## Table of change in volume per atom and distance to the site's neighbours for point defects in crystals that contain sulfur

The table lists the change in volume per atom and distance to the site's neighbours of 13 point defects in crystals that contain sulfur, calculated with LDA in CP2K 2026.2.

```
crystal,crystal structure,defect,change in volume (%),mean distance to neighbours (Å)
Pb2SeS,P4/mmm,10% I,1.8,3.1626
ZnS,zinc blende,6.25% Br,3.1,2.6058
Sn2SeS3,P3m1,16.7% I,6.3,3.0630
Cr2CdS4,spinel,12.5% Co,-1.4,2.2602
SnS2,CdI2 type,"Se-doped, cell of 27 atoms",1.0,2.6597
GeSnSeS,R3m,25% P,-4.2,2.7210
MoSeS,P3m1,8.33% As,-0.3,2.5115
ZrTiS4,P-3m1,"Ga-doped, cell of 24 atoms",0.9,2.4454
Sn2TeSeS2,P3m1,"Br-doped, −2% biaxial strain in the (0001) plane, cell of 24 atoms",-0.5,2.9030
In2SeS,R3m,"P-doped, cell of 32 atoms",-0.3,2.4936
ZrTiSe2S2,P3m1,"12.5% As, −3% biaxial strain in the (0001) plane",-1.4,2.7016
TiSnTeS3,P3m1,"16.7% P, −0.5% biaxial strain in the (0001) plane",-0.1,2.6372
Ti2SeS,Imm2,25% Te,3.6,2.6087
```

Across the table, the distance to the site's neighbours and the change in volume per atom vary without a recognizable connection.